The table lists the c-axis phonon-limited hole mobility at 300 K and Young's modulus of 6 crystals that contain selenium, which I calculated with r2SCAN in VASP 6.6.1. The mobility also draws on other calculations: HSE06 bands from VASP, and GGA electron–phonon couplings from Quantum ESPRESSO.

```
crystal,structure,c-axis phonon-limited hole mobility at 300 K (cm²/(V s)),Young's modulus (GPa)
MgCdSe2,R3m,10.6,44.50
Mg2TeSe,P-4m2,22.1,41.90
CdSe,wurtzite,33.3,40.60
AlCdSbSe,R3m,61.8,62.31
AlCdAsSe,R3m,62.2,74.12
ZrSeO,P4/nmm,103.6,204.76
```

Of all entries, ZrSeO shows the highest c-axis phonon-limited hole mobility at 300 K, at 103.6 cm²/(V s), while the lowest c-axis phonon-limited hole mobility at 300 K belongs to MgCdSe2, at 10.6 cm²/(V s). The c-axis phonon-limited hole mobility at 300 K and the Young's modulus tend to go together: a higher c-axis phonon-limited hole mobility at 300 K mostly comes with a higher Young's modulus. Compared with MgCdSe2, CdSe has a higher c-axis phonon-limited hole mobility at 300 K (33.3 cm²/(V s) against 10.6 cm²/(V s)) and still a Young's modulus that is lower (40.60 GPa against 44.50 GPa).